# Elastic constant C12 and density of crystals that contain tellurium

Each of the 10 crystals that contain tellurium in the table has its elastic constant C12 and density listed, as calculated with PBEsol in SIESTA 5.4.2.

| crystal | C12 (GPa) | density (g/cm³) |
|---|---|---|
| K2Te (antifluorite) | 13 | 2.6 |
| Zn4TeS3 (P3m1) | 53 | 4.6 |
| Li3TlTe3 (Pm-3m) | 14 | 4.8 |
| Zn2TeS (P3m1) | 46 | 5.0 |
| Mg3Hg2Te5 (I-4m2) | 23 | 5.3 |
| Cd2TeS (P3m1) | 42 | 5.4 |
| Cd2TeS (I-42d) | 51 | 5.6 |
| Ge2TeSe (P4/mmm) | 50 | 6.0 |
| InCuTe2 (P3m1) | 40 | 6.0 |
| CdTe (P6_422) | 31 | 6.4 |

We see no clear relation between the density and the elastic constant C12 here. Of all entries, CdTe has the highest density (6.4 g/cm³) and K2Te the lowest density (2.6 g/cm³).